For 8 crystals of four elements, the table gives density, formation energy and volume per atom. The values come from PBE calculations run in CP2K. The column of mean atomic mass is taken from the formulas alone.

```
crystal            density (g/cm³)  formation energy (eV/atom)  volume per atom (Å³)  mean atomic mass (u)
NbAlPb2O6 (I4mm)              8.42                      -2.089                12.428                    63
NiPtRu2Si4 (Pm)               8.59                      -0.618                13.738                    71
NbWSiC (P3m1)                 9.90                      -0.150                13.285                    79
HfSiGeSe6 (P2)                3.64                      -0.337                38.159                    84
AlNiCuPt (F-43m)             10.84                      -0.441                13.183                    86
Ga2InBSb4 (P3m1)              5.40                       0.156                28.885                    94
CuIr2P2I2 (F-43m)             7.77                      -0.017                23.331                   109
KYPt2Bi2 (Pmm2)               9.85                      -0.430                26.311                   156
```

As a rule, the entries with a larger volume per atom are those with a lower density. Compare NbWSiC with NbAlPb2O6. NbWSiC has the larger volume per atom, 13.285 Å³ against 12.428 Å³, and still its density of 9.90 g/cm³ is higher than the 8.42 g/cm³ of NbAlPb2O6.

NbWSiC has the larger volume per atom, yet it is denser than NbAlPb2O6 because its atoms are heavier on average, at 79 u against 63 u. Density is mean atomic mass over volume per atom, so the heavier atoms more than make up for the extra room. The volume per atom is largest for HfSiGeSe6 and smallest for NbAlPb2O6, at 38.159 Å³ and 12.428 Å³ respectively. Such calculations leave open whether all of these crystals can be made, since some exist only on paper.